Calculated density and maximum zone-centre phonon frequency without LO shift of crystals of space group P4/mmm that contain oxygen

The table below holds the density and maximum zone-centre phonon frequency without LO shift of 13 crystals of space group P4/mmm that contain oxygen. All values were calculated with SevenNet-l3i5 in SevenNet 0.13.0.

| crystal | density (g/cm³) | max. phonon at Γ, no LO shift (cm⁻¹) |
|---|---|---|
| Hf2SnPb3O9 | 9.6 | 718 |
| HfNb2Pb3O9 | 8.9 | 585 |
| VPbSeO2 | 7.6 | 338 |
| Ba3TaRu2O9 | 7.6 | 638 |
| La2AlRuO6 | 7.0 | 731 |
| LuYAl2O6 | 6.8 | 806 |
| Lu2YAlO6 | 6.4 | 593 |
| La2ScGaO6 | 6.4 | 719 |
| LaTiAl2O6 | 5.5 | 918 |
| KScSn2O6 | 5.3 | 822 |
| KLaZr2O6 | 5.2 | 734 |
| Ca2RuSnO6 | 5.1 | 783 |
| Ca2ScNbO6 | 3.9 | 782 |

As a tendency, crystals whose maximum zone-centre phonon frequency without LO shift is higher have a lower density. A counterexample is LaTiAl2O6, whose maximum zone-centre phonon frequency without LO shift of 918 cm⁻¹ is higher than the 782 cm⁻¹ of Ca2ScNbO6, while its density, 5.5 g/cm³, is higher than the 3.9 g/cm³ found for Ca2ScNbO6. Nearly equal in maximum zone-centre phonon frequency without LO shift (585 cm⁻¹ and 593 cm⁻¹), HfNb2Pb3O9 and Lu2YAlO6 differ clearly in density (8.9 g/cm³ and 6.4 g/cm³).